**Shear modulus, Drude plasma energy and basal-plane product of resistivity and mean free path of crystals that contain aluminium**

Listed below are the shear modulus, Drude plasma energy and basal-plane product of resistivity and mean free path of 11 crystals that contain aluminium. The values were calculated with VASP at the PBEsol level.

| crystal | shear modulus (GPa) | Drude plasma energy (eV) | basal-plane product of resistivity and mean free path (×10⁻¹⁶ Ω m²) |
|---|---|---|---|
| Al3Cu (I4/mmm) | 36.1 | 10.5 | 5.95 |
| Al4Pt (I4/mmm) | 49.4 | 7.4 | 7.74 |
| Al2CuPt (P4/mmm) | 49.6 | 7.4 | 10.02 |
| Al3FeNi2 (P-3m1) | 57.7 | 4.5 | 10.13 |
| TaAlPt2 (P4/mmm) | 68.0 | 5.8 | 8.21 |
| Al3NiAgIr (P4mm) | 69.2 | 5.4 | 15.99 |
| TiAlCoCu (P4mm) | 70.6 | 4.2 | 9.57 |
| AlGa2Co2 (P-3m1) | 76.4 | 4.8 | 7.70 |
| Al3Pt2 (P-3m1) | 82.1 | 5.4 | 14.35 |
| TaAlCoRu (P4mm) | 95.4 | 3.7 | 9.89 |
| AlRh2Mo (P4/mmm) | 142.9 | 5.2 | 12.57 |

The shear moduli range from 36.1 GPa for Al3Cu to 142.9 GPa for AlRh2Mo. In most cases, the shear modulus is lower where the Drude plasma energy is higher.

This tendency is not followed by Al3Pt2 and Al3FeNi2. Although the Drude plasma energy of Al3Pt2 is higher (5.4 eV against 4.5 eV), its shear modulus of 82.1 GPa is higher than the 57.7 GPa of Al3FeNi2. Another deviation is observed for AlRh2Mo relative to TiAlCoCu. The Drude plasma energy of AlRh2Mo is higher, at 5.2 eV compared with 4.2 eV, whereas its shear modulus is higher, at 142.9 GPa compared with 70.6 GPa. For the 3 crystals that contain copper, the shear modulus averages 52.1 GPa, against 80.1 GPa for all other entries.